The following table holds calculated values. It gives the volume per atom, density and band gap for 13 crystals that contain tin. The calculations used LAK in VASP 6.6.1. Unlike the other columns, the mean atomic mass does not come from the calculations. It is read off the formula.

```
crystal	structure	volume per atom (Å³)	density (g/cm³)	band gap (eV)	mean atomic mass (u)
HfSnO4	P-42_1m	12.456	8.0	3.47	60
CdMoSnO6	P312	13.110	6.0	2.29	47
K2SnCl6	Fm-3m	27.129	2.8	3.15	46
Ba3SnO	Pm-3m	34.032	5.3	0.00	109
HfSnO4	I4_1/amd	13.094	7.6	3.27	60
Ni2Sn	P6_3/mmc	14.271	9.2	0.00	79
K2WSnO6	Fm-3m	12.811	6.2	3.30	48
GeSnO3	cubic perovskite	13.313	6.0	2.13	48
Zn4SiSnO8	F-43m	10.932	5.8	2.18	38
Si5Ge4Sn	R3m	23.302	3.9	0.16	55
PtSn	NiAs type	21.087	12.4	0.00	157
Sr3SnO	Pm-3m	28.105	4.7	0.00	80
Ta2Ge2SnC	I-4m2	22.447	7.9	0.00	106
```

In most cases, the crystal with the larger band gap has the smaller volume per atom. K2SnCl6 and Ni2Sn go against this tendency. The band gap of K2SnCl6 is larger, at 3.15 eV against 0.00 eV. Yet its volume per atom is larger, at 27.129 Å³ against 14.271 Å³. HfSnO4 (I4_1/amd) and Zn4SiSnO8 form another exception. HfSnO4 (I4_1/amd) has the larger band gap, at 3.27 eV against 2.18 eV. Yet its volume per atom is larger, at 13.094 Å³ against 10.932 Å³. Among these crystals, the volume per atom is largest for Ba3SnO (34.032 Å³). It is smallest for Zn4SiSnO8 (10.932 Å³). These results say nothing about whether each crystal can be made. Some are known only from calculations.